The following table holds calculated values of the band gap and ionisation energy for 9 films that contain strontium. The calculations were done with r2SCAN+D3(BJ) in the unnamed code.

```
crystal          crystal structure    film  band gap (eV)  ionisation energy (eV)
RbSrCO3F(11-20)              P-6m2  13.2 Å           4.31                     5.6
Sr2HfSnO6(100)                I4/m   8.5 Å           3.11                     6.3
Sr2SnO4(110)                  Cmce   7.8 Å           2.97                     5.1
SrO2(100)                     Cmcm  12.9 Å           2.97                     4.3
SrCaO4(100)                   I422  12.1 Å           2.93                     4.0
Sr5TeSe4(001)                 I4/m   9.4 Å           2.63                     4.7
SrAgBiSe3(010)              P2_1/m   6.3 Å           1.07                     4.9
SrCaSbI(110)                P4/mmm  16.5 Å           0.59                     3.6
Sr2N(11-20)                   R-3m   7.6 Å           0.17                     2.1
```

Where the ionisation energy is higher, the band gap is mostly larger too. An exception is seen with SrAgBiSe3(010) and SrO2(100): SrAgBiSe3(010) has the higher ionisation energy (4.9 eV against 4.3 eV), yet its band gap (1.07 eV) is smaller than that of SrO2(100) (2.97 eV). The highest ionisation energy in the table is found for Sr2HfSnO6(100) (6.3 eV), and the lowest for Sr2N(11-20) (2.1 eV).